## Computed volume per atom and effective electron mass for crystals that contain aluminium

Calculated volume per atom and effective electron mass for 17 crystals that contain aluminium follow. Method: r2SCAN, program: VASP.

| crystal | structure | volume per atom (Å³) | electron mass (mₑ) |
|---|---|---|---|
| La3ScAl4O12 | Im-3m | 10.48 | 0.955 |
| AlHgAsSe | R3m | 25.68 | 0.069 |
| Li4Al3GaO8 | P1 | 10.22 | 0.482 |
| Sc2AlB5N8 | Cm | 8.89 | 0.939 |
| AlGa2AsP2 | P3m1 | 21.13 | 0.362 |
| AlGa7In4As6P6 | P1 | 23.27 | 0.105 |
| AlGaS2 | I4/mcm | 21.06 | 0.280 |
| InAlSb2 | P3m1 | 32.25 | 0.089 |
| Sc4AlIn2N7 | I4mm | 11.46 | 0.292 |
| AlInAsP | Cm | 24.17 | 0.151 |
| AlGaInSb3 | Cc | 31.05 | 0.046 |
| ZnAl2Se4 | I-4 | 24.15 | 0.215 |
| ScAl3N4 | P-43m | 11.39 | 0.669 |
| AlInSbP | Cm | 27.19 | 0.252 |
| AlIn6As7 | Cm | 27.59 | 0.028 |
| Y3Ta2Al3O14 | C2 | 13.74 | 1.827 |
| BaHfAl2O6 | R32 | 10.77 | 0.600 |

Volume per atom is largest for InAlSb2, at 32.25 Å³, and smallest for Sc2AlB5N8, at 8.89 Å³. A larger effective electron mass generally goes with a smaller volume per atom, though not in every case.

Compare Y3Ta2Al3O14 and Li4Al3GaO8: effective electron mass is 1.827 mₑ and 0.482 mₑ, volume per atom is 13.74 Å³ and 10.22 Å³. So Y3Ta2Al3O14 has the larger effective electron mass but the larger volume per atom. Comparing AlInSbP with AlGa7In4As6P6 gives a further exception. With 0.252 mₑ, the effective electron mass of AlInSbP is larger than the 0.105 mₑ of AlGa7In4As6P6, but the volume per atom of AlInSbP is larger: 27.19 Å³ versus 23.27 Å³. For the 3 crystals that contain antimony, the mean volume per atom comes to 30.16 Å³. The other crystals give 17.43 Å³.

Not all of these crystals are known to be makeable. Some are purely hypothetical, and these calculations cannot tell which can be made.